Change in volume per atom and maximum gap near the Fermi level across point defects in crystals that contain nitrogen

For 6 point defects in crystals that contain nitrogen, change in volume per atom and maximum gap near the Fermi level were calculated with PBE using VASP 6.6.1. The results are tabulated below.

```
crystal	crystal structure	defect	change in volume (%)	max. gap near the Fermi level (eV)
Sc2AlN3	P2/m	Ti-doped, cell of 24 atoms	-2.06	0.238
Ga2InN3	P3m1	C-doped, cell of 36 atoms	0.56	0.320
Ga3InN4	Pc	6.25% C	0.65	0.881
AlGa5N6	Cm	20% Zn	0.81	1.803
Ga3AlN4	Pm	O-doped, cell of 32 atoms	1.47	1.966
Si2GeN4	Pm	12.5% Sb	4.55	1.675
```

The largest maximum gap near the Fermi level is found for O-doped Ga3AlN4 and the smallest maximum gap near the Fermi level for Ti-doped Sc2AlN3, at 1.966 eV and 0.238 eV. In most cases, the maximum gap near the Fermi level increases as the change in volume per atom does. Against this tendency, Si2GeN4 with 12.5% Sb has a larger change in volume per atom than AlGa5N6 with 20% Zn (4.55 % against 0.81 %) and still a smaller maximum gap near the Fermi level (1.675 eV against 1.803 eV).